**Silicon vacancies: maximum shift of a host atom, outward shift of the neighbours, defect formation energy and density of states near the Fermi level**

Each row holds one of 14 silicon vacancies. The columns give the maximum shift of a host atom, outward shift of the neighbours, defect formation energy and density of states near the Fermi level, calculated with r2SCAN in the unnamed plane-wave code.

| crystal | crystal structure | defect | max. shift of a host atom (Å) | mean outward shift of neighbours (Å) | defect formation energy (eV) | DOS within 0.4 eV of the Fermi level (states/eV per atom) |
|---|---|---|---|---|---|---|
| BaPtSi3 | I4mm | Si vacancy (5-fold site), cell of 24 atoms | 0.39 | 0.37 | 0.918 | 0.31 |
| NiSi | P2_13 | Si vacancy, cell of 31 atoms | 0.10 | 0.07 | -0.856 | 0.30 |
| Mg2Pd3Si | R-3m | Si vacancy, cell of 23 atoms | 0.06 | 0.02 | 2.432 | 0.32 |
| ZrTi3Si4 | Cmc2_1 | Si vacancy (site 2 of 3), cell of 31 atoms | 0.08 | 0.01 | 2.798 | 0.49 |
| Mo3Si5Ge | Fmm2 | Si vacancy (next to 3 Ge, 5 Mo and 2 Si), cell of 26 atoms | 0.15 | 0.01 | 2.682 | 0.38 |
| Y2AlSi2 | Immm | Si vacancy, cell of 34 atoms | 0.04 | 0.01 | 1.931 | 0.40 |
| Ti3NbSi4 | Pmmm | Si vacancy (next to 4 Si and 8 Ti), cell of 31 atoms | 0.31 | -0.02 | 1.907 | 0.61 |
| HfTi7Si8 | Pm | Si vacancy (site 1 of 8), cell of 31 atoms | 0.12 | -0.02 | 2.756 | 0.49 |
| NiPtSi2 | Pm | Si vacancy (next to 2 Ni, 4 Pt and 4 Si), cell of 23 atoms | 0.22 | -0.03 | 0.629 | 0.21 |
| HfTiIr2Si4 | Pm | Si vacancy (site 4 of 4), cell of 31 atoms | 0.76 | -0.08 | 0.021 | 0.48 |
| Si4Ge3C | Cm | Si vacancy (site 1 of 4), cell of 31 atoms | 1.84 | -0.25 | 1.859 | 0.17 |
| Si5C | I-4m2 | Si vacancy (site 2 of 3), cell of 53 atoms | 0.47 | -0.31 | 1.322 | 0.07 |
| Si4C | C2/m | Si vacancy (site 2 of 4), cell of 29 atoms | 0.65 | -0.34 | 1.224 | 0.09 |
| SiGe5Sn2 | R3m | Si vacancy, cell of 31 atoms | 1.87 | -0.47 | 1.756 | 0.18 |

In most cases, the crystal with the larger outward shift of the neighbours has the smaller maximum shift of a host atom. Some pairs break this pattern. The Si vacancy in BaPtSi3 and the Si vacancy in ZrTi3Si4 form an exception. The outward shift of the neighbours of the Si vacancy in BaPtSi3 is 0.37 Å, against 0.01 Å for the Si vacancy in ZrTi3Si4. The maximum shift of a host atom of the Si vacancy in BaPtSi3 is 0.39 Å, which is larger than the 0.08 Å of the Si vacancy in ZrTi3Si4. The largest value of the outward shift of the neighbours is 0.37 Å, for the Si vacancy in BaPtSi3. The smallest is -0.47 Å, for the Si vacancy in SiGe5Sn2. Among the crystals, 3 contain carbon. Their mean outward shift of the neighbours is -0.30 Å, against -0.01 Å for the rest. The defects carry no charge. Atoms are exchanged with the pure elements in the energy calculation.